Computed Debye temperature and formation energy of crystals that contain boron

Below you find the Debye temperature and formation energy for 9 crystals that contain boron. The numbers are calculated values. We used SevenNet-0 in SevenNet 0.13.0.

| crystal | elastic Debye temperature (K) | formation energy (eV/atom) |
|---|---|---|
| InBSbAs (Pm) | 149.14 | 0.1721 |
| B6Sb2AsP3 (Pm) | 448.73 | -0.0156 |
| WB3 (R-3m) | 552.65 | -0.3182 |
| Fe6SiGeB (P-6) | 429.54 | -0.3277 |
| Fe4B3 (C2/c) | 593.60 | -0.3708 |
| LaCeB4C4 (P4/m) | 542.12 | -0.5073 |
| ThMoB4 (Cmmm) | 431.92 | -0.6400 |
| Cs4GaB3Se12 (P1) | 95.61 | -0.6471 |
| Al5B3N8 (Pm) | 912.98 | -1.0981 |

Sort the crystals by the Debye temperature, and the formation energy shows no clear pattern. The formation energy spans a range from -1.0981 eV/atom for Al5B3N8 to 0.1721 eV/atom for InBSbAs.